### Magnesium vacancies in crystals that contain oxygen and their outward shift of the neighbours, defect formation energy and maximum shift of a host atom

Below, 9 magnesium vacancies in crystals that contain oxygen are listed together with their outward shift of the neighbours, defect formation energy and maximum shift of a host atom. All values were obtained from calculations with LDA in VASP.

\begin{tabular}{lrrrrr}
\hline
crystal & crystal structure & defect & mean outward shift of neighbours (Å) & defect formation energy (eV) & max. shift of a host atom (Å) \\
\hline
Mg2ZnO3 & P2/m & Mg vacancy (site 1 of 3), cell of 23 atoms & 0.107 & 8.3 & 0.122 \\
MgSiO3 & Pnma & Mg vacancy, cell of 39 atoms & 0.071 & 8.8 & 0.123 \\
Sr2MgWO6 & I4/m & Mg vacancy, cell of 39 atoms & 0.053 & 10.0 & 0.125 \\
Mg7ZnO8 & Cmmm & Mg vacancy (site 1 of 3), cell of 31 atoms & 0.117 & 8.5 & 0.130 \\
Mg3Zn2O5 & C2/m & Mg vacancy (site 2 of 2), cell of 29 atoms & 0.150 & 7.8 & 0.185 \\
MgZnO2 & C2/m & Mg vacancy (site 2 of 2), cell of 31 atoms & 0.209 & 8.7 & 0.286 \\
MgO & P4\_2/mnm & Mg vacancy, cell of 31 atoms & 0.230 & 9.5 & 0.334 \\
MgSn2O4 & Imma & Mg vacancy, cell of 27 atoms & 0.342 & 4.3 & 0.379 \\
MgCuO2 & I4\_1/amd & Mg vacancy, cell of 31 atoms & 0.176 & 6.7 & 0.420 \\
\hline
\end{tabular}

A larger outward shift of the neighbours is in general accompanied by a larger maximum shift of a host atom. One departure is seen for the Mg vacancy in Mg2ZnO3, whose outward shift of the neighbours of 0.107 Å is larger than the 0.053 Å of the Mg vacancy in Sr2MgWO6, while its maximum shift of a host atom of 0.122 Å is smaller than the 0.125 Å of the Mg vacancy in Sr2MgWO6. The largest maximum shift of a host atom in the table is found for the Mg vacancy in MgCuO2 (0.420 Å), the smallest for the Mg vacancy in Mg2ZnO3 (0.122 Å).